We ran r2SCAN in VASP on 12 crystals of space group Fm-3m that contain gallium. What came out is the band gap and density you see in the table. The mean atomic mass isn't a calculated result. It follows straight from the formula.

| crystal | band gap (eV) | density (g/cm³) | mean atomic mass (u) |
|---|---|---|---|
| Li3Ga | 0.000 | 2.356 | 22.6 |
| Ca3Ga | 0.000 | 2.602 | 47.5 |
| Na3GaF6 | 6.540 | 3.247 | 25.3 |
| Al7Ga | 0.000 | 3.365 | 32.3 |
| CsGaCl3 | 2.028 | 3.540 | 61.8 |
| Ca2GaOsO6 | 0.674 | 6.234 | 43.6 |
| Sr2GaSbO6 | 1.809 | 6.265 | 46.3 |
| La2ScGaO6 | 3.576 | 6.505 | 48.8 |
| Ba2TaGaO6 | 4.419 | 7.850 | 62.1 |
| GaFe3 | 0.000 | 8.121 | 59.3 |
| Ba2GaOsO6 | 0.760 | 8.132 | 63.1 |
| GaNi3 | 0.000 | 9.217 | 61.5 |

Compare the mean atomic mass with the band gap. There's no clear pattern in this table. The mean atomic mass of Ba2TaGaO6 is 62.1 u. For Ba2GaOsO6 it's 63.1 u. Almost the same. But the band gap is 4.419 eV for one and 0.760 eV for the other.